Volume per atom and band gap computed for crystals of 5 elements

For 10 crystals of 5 elements, the table gives the volume per atom and band gap as calculated in VASP at the PBEsol level.

```
crystal        structure  volume per atom (Å³)  band gap (eV)
CdAu2PbTeS3           Cm                 26.48          0.000
Ge2SnPbSe2S2          P1                 23.79          0.000
Sr2Pd4BiAsP2        Amm2                 19.85          0.000
La4MnFeCo2Si4      I-42m                 19.17          0.000
LaScCu2Te2O2        P4mm                 18.09          0.358
KMgNiIO6            P312                 15.02          1.225
CaZrHfPbO6           I-4                 13.29          3.328
MgSiGeSnN4            Pm                 12.62          0.852
CaLiSnHO4           P2_1                 12.34          2.618
Ca2MgP2H4O10         P-1                  9.68          5.527
```

The 3 crystals that contain calcium have a mean band gap of 3.824 eV, the others a mean of 0.348 eV. There is a tendency for the band gap to be smaller when the volume per atom is larger. The tendency does not hold for KMgNiIO6 and MgSiGeSnN4. Although KMgNiIO6 has a larger volume per atom (15.02 Å³ against 12.62 Å³), its band gap of 1.225 eV is larger than the 0.852 eV of MgSiGeSnN4. The calculations do not tell us if every crystal here can be made. Some of them have not been made and exist only on paper.